Density of states near the Fermi level and substitution energy of arsenic-doped crystals that contain carbon

The following table holds 9 arsenic-doped crystals that contain carbon. For each of them the density of states near the Fermi level and substitution energy were calculated with r2SCAN, and the program used was VASP.

| crystal | crystal structure | defect | DOS within 0.4 eV of the Fermi level (states/eV per atom) | substitution energy (eV) |
|---|---|---|---|---|
| Ti2CN | I4_1/amd | As-doped, cell of 32 atoms | 0.30 | 5.357 |
| Si5C | P-6m2 | As-doped, cell of 36 atoms | 0.15 | 0.239 |
| Si5Ge3C2 | Cm | As-doped, cell of 30 atoms | 0.11 | 0.006 |
| Si2GeC | P3m1 | As-doped, cell of 32 atoms | 0.11 | -0.428 |
| MoSiC | I4mm | As-doped, cell of 27 atoms | 0.51 | -1.940 |
| Nb2PC | P6_3/mmc | As-doped, cell of 32 atoms | 0.33 | 0.590 |
| Ti4AlGeC2 | P-6m2 | As-doped, cell of 32 atoms | 0.39 | -0.270 |
| Si3Ge2C | Cm | As-doped, cell of 36 atoms | 0.09 | -0.750 |
| Si7C | R3 | As-doped, cell of 32 atoms | 0.17 | -0.834 |

Of all the crystals in the table, As-doped MoSiC has the highest density of states near the Fermi level, 0.51 states/eV per atom, and As-doped Si3Ge2C the lowest, 0.09 states/eV per atom. The substitution energy and the density of states near the Fermi level do not appear to be related in any clear way here. Averaged over the 6 crystals that contain silicon, the density of states near the Fermi level is 0.19 states/eV per atom, compared with 0.34 states/eV per atom for the remaining crystals. The energies below are for neutral defects, with atoms exchanged with the pure elements.